## Computed ionisation energy and band gap of films that contain gallium

The table lists 9 films that contain gallium. For each, the ionisation energy and band gap come from LDA calculations run in GPAW 26.7.0. Before these calculations, the structures were relaxed with r2SCAN, a different method.

| crystal | crystal structure | film | ionisation energy (eV) | band gap (eV) |
|---|---|---|---|---|
| Ga2Te5(100) | I4/m | 7.9 Å | 5.6 | 1.2 |
| AlGaSbAs(11-20) | R3m | 6.3 Å | 5.1 | 0.2 |
| GaAlN2(11-20) | P3m1 | 6.3 Å | 6.1 | 2.3 |
| Ga3In3Sb2As4(010) | Cm | 19.2 Å | 4.6 | 0.2 |
| ScGaN2(11-20) | P3m1 | 6.7 Å | 4.7 | 2.0 |
| AlGa2SbAs2(11-20) | P3m1 | 10.3 Å | 5.1 | 0.6 |
| Al2GaAsP2(010) | Imm2 | 7.8 Å | 5.6 | 1.2 |
| Ga2O3(0001) | R-3c | 9.0 Å | 7.1 | 2.8 |
| GaBN2(11-20) | P3m1 | 5.7 Å | 5.5 | 1.9 |

Of the crystals, 3 contain antimony. Their mean band gap is 0.3 eV, that of the others 1.9 eV. In most cases, the crystal with the larger band gap also has the higher ionisation energy. An exception is ScGaN2(11-20): its band gap is larger than that of Ga2Te5(100) (2.0 eV against 1.2 eV), yet its ionisation energy is lower (4.7 eV against 5.6 eV).